## Calculated maximum atomic spin moment, change in volume per atom and distance to the site's neighbours for point defects in crystals that contain oxygen

Below are 16 point defects in crystals that contain oxygen. For each, the table gives maximum atomic spin moment, change in volume per atom and distance to the site's neighbours, calculated with HSE06 in the unnamed plane-wave code.

| crystal | crystal structure | defect | max. spin moment of an atom (μB) | change in volume (%) | mean distance to neighbours (Å) |
|---|---|---|---|---|---|
| TaGaO4 | P2/c | P-doped, cell of 24 atoms | 0.2 | 6.4 | 2.1399 |
| HfNb3O6 | R-3 | As-doped, cell of 40 atoms | 0.2 | 2.3 | 2.5107 |
| BeO | P4_2/mnm | As-doped, cell of 32 atoms | 0.3 | 7.9 | 2.0519 |
| SrAl4O7 | C2/c | P-doped, cell of 24 atoms | 0.4 | 3.7 | 2.4150 |
| CdSiSnO5 | C2/c | Ga-doped, cell of 32 atoms | 0.4 | 1.8 | 1.8293 |
| Ba3V2O8 | R-3m | 12.5% P | 0.4 | 16.5 | 2.2652 |
| Ba2ZrO4 | I4/mmm | P-doped, cell of 35 atoms | 0.5 | 5.2 | 2.5116 |
| SrZrO3 | Pnma | 4.17% P | 0.5 | 3.4 | 2.4685 |
| TaBiO4 | P-1 | P-doped, cell of 24 atoms | 0.5 | 5.6 | 2.5313 |
| Y2O3 | P-3m1 | P-doped, cell of 45 atoms | 0.6 | 3.1 | 2.7244 |
| Mg2V2O7 | C2/m | F-doped, cell of 33 atoms | 0.8 | 0.5 | 1.9543 |
| Ta2O5 | C2/c | 12.5% Ir | 1.0 | −0.8 | 1.9483 |
| ZrO2 | P2_1/c | Ru-doped, cell of 24 atoms | 1.3 | −1.0 | 2.1418 |
| MgO | rock salt | Pd-doped, cell of 54 atoms | 1.4 | 1.1 | 2.1993 |
| LiO | P6_3/mmc | Co-doped, cell of 72 atoms | 1.9 | 0.5 | 2.1686 |
| CrIn2TeO8 | Cmmm | F-doped, cell of 24 atoms | 2.5 | 1.1 | 2.0041 |

There is a tendency here. Crystals with a larger maximum atomic spin moment mostly show a smaller change in volume per atom. P-doped TaBiO4 goes against this. Its maximum atomic spin moment is larger than that of As-doped HfNb3O6, 0.5 μB against 0.2 μB. Yet its change in volume per atom is larger: 5.6 % against 2.3 %. This is not the only exception. F-doped CrIn2TeO8 has a larger maximum atomic spin moment than Ta2O5 with 12.5% Ir, at 2.5 μB against 1.0 μB. But the change in volume per atom of F-doped CrIn2TeO8 is larger than that of Ta2O5 with 12.5% Ir: 1.1 % compared with −0.8 %.